## Calculated surface energy and mean nearest-neighbour distance for films with (100) faces

We calculated surface energy and mean nearest-neighbour distance for 17 films with (100) faces. The runs used SevenNet-l3i5+D3(BJ) in SevenNet. Results are in the table.

| crystal | crystal structure | film | surface energy (J/m²) | mean nearest-neighbour distance (Å) |
|---|---|---|---|---|
| SiGeO4(100) | Pmn2_1 | 8.3 Å | 2.3 | 1.7621 |
| Al2O3(100) | Pbcn | 14.2 Å | 1.8 | 1.8461 |
| ZrHfO4(100) | P2_1 | 5.0 Å | 1.7 | 2.0103 |
| HfO2(100) | P4_2/nmc | 12.4 Å | 1.7 | 2.0527 |
| SiO2(100) | rutile | 6.3 Å | 1.5 | 1.7314 |
| ZrTiO4(100) | C2 | 9.7 Å | 1.1 | 1.9023 |
| YClO(100) | P4/nmm | 5.9 Å | 1.0 | 2.3688 |
| LaClO(100) | P4/nmm | 6.2 Å | 0.9 | 2.5359 |
| Sr2Ca2BiSbO(100) | I4mm | 7.1 Å | 0.9 | 2.7681 |
| CsNa2BO3(100) | Pmmn | 11.7 Å | 0.8 | 1.8611 |
| Bi2SeO2(100) | I4/mmm | 7.7 Å | 0.8 | 2.3352 |
| Cs2NbCuSe4(100) | Fddd | 4.3 Å | 0.8 | 2.6828 |
| NaZnP(100) | P4/nmm | 12.0 Å | 0.7 | 2.5874 |
| In3As2P(100) | C2 | 12.6 Å | 0.7 | 2.5907 |
| Mg5TeSe3S(100) | Imm2 | 8.6 Å | 0.6 | 2.5103 |
| Sr3SiO(100) | Pnma | 7.1 Å | 0.6 | 2.6163 |
| Ca2As(100) | I4/mmm | 9.2 Å | 0.5 | 2.9716 |

In most cases, a higher surface energy goes with a smaller mean nearest-neighbour distance. Sr2Ca2BiSbO(100) and Mg5TeSe3S(100) go against this. Sr2Ca2BiSbO(100) has the higher surface energy (0.9 J/m² against 0.6 J/m²), yet its mean nearest-neighbour distance is larger: 2.7681 Å against 2.5103 Å. YClO(100) and CsNa2BO3(100) are another exception. YClO(100) has the higher surface energy (1.0 J/m² against 0.8 J/m²), but its mean nearest-neighbour distance is larger (2.3688 Å against 1.8611 Å).